Computed densities of states near the Fermi level for crystals of space group P4/mmm

Using r2SCAN in VASP, we calculated the densities of states near the Fermi level of 14 crystals of space group P4/mmm, and the results are collected in the table below. The structures used here come from an earlier relaxation with PBE, a different method from the one used for the values. The mean atomic mass in the table is not a calculated result, but follows directly from each formula.

```
crystal    mean atomic mass (u)  DOS within 0.2 eV of the Fermi level (states/eV per atom)
Pt3Ir                       194                                                      1.595
HfWSi2                      105                                                      0.556
AlRu2W                      103                                                      0.541
HfTaCN                       96                                                      0.317
Fe2NiIr                      91                                                      0.847
Ni6PbSb                      85                                                      0.553
VPbSO2                       64                                                      0.253
Ba2TiTaO6                    60                                                      0.240
MnFeNi6                      58                                                      0.459
Mn2CoNi                      57                                                      0.412
TiNbCN                       42                                                      0.361
SrMnNO2                      38                                                      0.176
Al5Ni                        32                                                      0.360
Ca2NbVO6                     32                                                      0.245
```

- No crystal in the table has a density of states near the Fermi level above that of Pt3Ir, which comes to 1.595 states/eV per atom, and none falls below that of SrMnNO2, at 0.176 states/eV per atom.
- Where the density of states near the Fermi level is higher, the mean atomic mass is usually higher as well.
- The trend is not without exceptions. The density of states near the Fermi level of MnFeNi6 is higher than that of HfTaCN, 0.459 states/eV per atom compared with 0.317 states/eV per atom, but the mean atomic mass of MnFeNi6 is lower: 58 u against 96 u.
- A further exception comes from Al5Ni and Ba2TiTaO6. The density of states near the Fermi level of Al5Ni is higher, 0.360 states/eV per atom compared with 0.240 states/eV per atom, but its mean atomic mass of 32 u is lower than the 60 u found for Ba2TiTaO6.
- A mean density of states near the Fermi level of 0.228 states/eV per atom for the 4 crystals that contain oxygen compares with 0.600 states/eV per atom for all the others.